## Crystals of four elements, calculated mean nearest-neighbour distance and density

For 12 crystals of four elements, VASP calculations at the r2SCAN level give the mean nearest-neighbour distance and density shown below.

| crystal | structure | mean nearest-neighbour distance (Å) | density (g/cm³) |
|---|---|---|---|
| CaCdBiF | P4/nmm | 2.7148 | 6.92 |
| AlTlSbP | P3m1 | 2.5793 | 5.71 |
| SrTiGa2Pt2 | Imm2 | 2.6598 | 9.40 |
| CoNiRu2Si4 | Cmmm | 2.4625 | 7.67 |
| ZrTaCN | P4/mmm | 2.2452 | 10.59 |
| Mg3SbAsP4 | P-43m | 2.5512 | 3.02 |
| Hf2AlInO6 | P4/mmm | 2.1532 | 7.50 |
| YSc3Al2N6 | P3m1 | 2.1922 | 4.59 |
| GaIn2Te2Se | P3m1 | 2.9680 | 6.46 |
| Cs2LiInCl6 | R-3m | 2.7624 | 3.54 |
| Mg3ZnSn2O8 | R-3m | 2.0043 | 5.28 |
| Si4GeSnC2 | Pm | 1.9795 | 4.14 |

Mean nearest-neighbour distance ranges from 1.9795 Å for Si4GeSnC2 to 2.9680 Å for GaIn2Te2Se. The density does not follow the mean nearest-neighbour distance in any clear way.